Crystals of four elements: effective electron mass and minimum direct gap

For this exercise I calculated the effective electron mass and minimum direct gap of 10 crystals of four elements with LDA+U, running VASP 6.6.1, and collected the results in the table below. Before these calculations, I relaxed the crystal structures with a different method, r2SCAN. Unlike the other columns, the mean atomic mass needs no calculation beyond the formula.

```
crystal     structure  mean atomic mass (u)  electron mass (mₑ)  minimum direct gap (eV)
SrCaZr2O6        Imm2                  40.6               0.700                      3.6
Li2ZnSiS4      Pmn2_1                  29.4               0.295                      2.8
Ba2Ti3PbO9      P-3m1                  51.3               0.668                      2.5
Ba2CaTi3O9      P-3m1                  40.2               0.616                      2.5
Mg2GeSnO6        C2/m                  33.6               0.268                      2.4
Ba2SrTi3O9      P-3m1                  43.3               0.621                      2.4
Mg2CdWO6         Imm2                  44.1               0.523                      1.7
Zn2CdWO6         Imm2                  52.3               0.427                      1.4
ZnAg2SiS4      Pmn2_1                  54.7               0.193                      1.2
MgZn2CdO4         R3m                  41.4               0.184                      0.7
```

I see a tendency for minimum direct gap and effective electron mass to go up together, with some exceptions. There are exceptions, such as Li2ZnSiS4 and Ba2SrTi3O9: Li2ZnSiS4 has the larger minimum direct gap (2.8 eV against 2.4 eV), yet its effective electron mass is smaller (0.295 mₑ against 0.621 mₑ).